# Product of resistivity and mean free path, c-axis phonon-limited resistivity at 300 K, density and electron–phonon coupling constant of crystals that contain silver

What follows are the calculated product of resistivity and mean free path, c-axis phonon-limited resistivity at 300 K, density and electron–phonon coupling constant of 10 crystals that contain silver. The method was r2SCAN, and the program was the unnamed code.

\begin{tabular}{lrrrrr}
\hline
crystal & structure & resistivity × mean free path (×10⁻¹⁶ Ω m²) & c-axis phonon-limited resistivity at 300 K (μΩ cm) & density (g/cm³) & electron–phonon coupling λ \\
\hline
AlAg & NiAs type & 10.46 & 10.28 & 6.8 & 0.450 \\
AgPt2 & I4/mmm & 7.06 & 24.63 & 17.4 & 0.459 \\
Ag2F & CdI2 type & 23.55 & 78.83 & 8.8 & 0.291 \\
In4NiAg & P4/mmm & 11.08 & 9.68 & 8.0 & 0.326 \\
AlAg & P3m1 & 12.29 & 9.48 & 6.8 & 0.379 \\
Al3Co2Ag & P4/mmm & 13.76 & 10.64 & 6.6 & 0.219 \\
Ga2Cu3Ag & P3m1 & 8.16 & 9.23 & 8.7 & 0.481 \\
InAg2Au & P3m1 & 13.00 & 7.21 & 11.7 & 0.342 \\
In2Ag & P4/mmm & 11.70 & 11.81 & 8.1 & 0.491 \\
CuAgSn & R-3m & 12.85 & 23.34 & 8.3 & 0.373 \\
\hline
\end{tabular}

Look down the table, and a pattern appears. A larger electron–phonon coupling constant generally goes with a smaller product of resistivity and mean free path. AlAg (P3m1) and In4NiAg break the pattern. The electron–phonon coupling constant of AlAg (P3m1), 0.379, is larger than the 0.326 of In4NiAg. Even so, its product of resistivity and mean free path is larger: 12.29 ×10⁻¹⁶ Ω m² against 11.08 ×10⁻¹⁶ Ω m².